**Crystals of space group R3 that contain selenium: calculated density, volume per atom and band gap**

Here we look at 8 crystals of space group R3 that contain selenium. Their density, volume per atom and band gap, as listed below, are results of calculations with PBE, performed in VASP. The mean atomic mass given in the table is not a result of the calculations. It follows directly from the chemical formula. Measured band gaps are usually larger than those calculated with PBE. As a rule, PBE slightly overestimates volumes compared with measurement. The densities are therefore slightly too low.

```
crystal,density (g/cm³),mean atomic mass (u),volume per atom (Å³),band gap (eV)
La2AlGaSe6,4.4,85,32.3,1.9
Na2TaNbSe6,5.2,79,25.2,0.7
Al3GaIn4Se12,5.4,78,23.9,0.0
MnSnSe3,5.5,82,24.8,0.0
Pd4SeS7,5.6,61,18.0,0.0
LuAlGa2Se6,5.8,82,23.5,0.2
NaLiTa2Se6,6.1,87,23.7,0.7
GaIn2BiSe6,6.1,98,26.9,0.7
```

When we compare volume per atom and band gap, we find that the two tend to rise together: a larger volume per atom mostly goes with a larger band gap. Not every crystal fits this picture. For Al3GaIn4Se12 the volume per atom is 23.9 Å³, which is larger than the 23.5 Å³ of LuAlGa2Se6, but for LuAlGa2Se6 the band gap is 0.2 eV, and that of Al3GaIn4Se12, 0.0 eV, is smaller. The volume per atom ranges from 18.0 Å³ for Pd4SeS7 to 32.3 Å³ for La2AlGaSe6. The 4 crystals that contain gallium have a mean volume per atom of 26.6 Å³, while the others have a mean of 22.9 Å³.